**Volume per atom and density across crystals that contain niobium**

Take 20 crystals that contain niobium. Their volume per atom and density were worked out with OFR2 in VASP, and that is what the table shows. Keep in mind that the mean atomic mass is fixed by the formula and isn't calculated.

| crystal | structure | volume per atom (Å³) | mean atomic mass (u) | density (g/cm³) |
|---|---|---|---|---|
| Nb3Au2 | I4/mmm | 17.35 | 134.5 | 12.879 |
| TaNb5 | F-43m | 18.29 | 107.6 | 9.765 |
| Nb3Sn | Pm-3n | 18.30 | 99.4 | 9.016 |
| NbMo2 | cubic Laves | 16.86 | 94.9 | 9.350 |
| NbGe2 | I4/mmm | 16.06 | 79.4 | 8.206 |
| NbCoGe | half-Heusler | 15.00 | 74.8 | 8.285 |
| NbNi3 | I4/mmm | 11.94 | 67.2 | 9.354 |
| NbS | NiAs type | 15.38 | 62.5 | 6.746 |
| NbCoSi | half-Heusler | 14.47 | 60.0 | 6.882 |
| BaNbO3 | cubic perovskite | 13.57 | 55.6 | 6.808 |
| Nb2Al3Ni | P6_3/mmc | 14.59 | 54.2 | 6.173 |
| NbN | WC type | 10.76 | 53.5 | 8.250 |
| Nb2CN | Imm2 | 11.08 | 53.0 | 7.935 |
| Nb4C3N | Fmm2 | 11.29 | 52.7 | 7.752 |
| Ba2TiNbO6 | Fm-3m | 13.08 | 51.1 | 6.494 |
| ZrNb2VN4 | P3m1 | 10.36 | 48.0 | 7.691 |
| K2TaNbO6 | Imm2 | 12.77 | 44.8 | 5.825 |
| BaSrNbAlO6 | F-43m | 12.14 | 44.1 | 6.028 |
| NbAl3 | Cu3Au type | 15.51 | 43.5 | 4.653 |
| KNbO3 | Amm2 | 12.88 | 36.0 | 4.642 |

If you run down the column, Nb3Sn has the largest volume per atom at 18.30 Å³, and ZrNb2VN4 has the smallest at 10.36 Å³. There is a tendency here: where the volume per atom is larger, the mean atomic mass is usually higher too. Compare NbAl3 with NbNi3. The volume per atom is larger for NbAl3 (15.51 Å³ against 11.94 Å³), but the mean atomic mass of NbAl3 is lower (43.5 u against 67.2 u). The mean volume per atom is 10.87 Å³ for the 4 crystals that contain nitrogen and 14.89 Å³ for all the rest.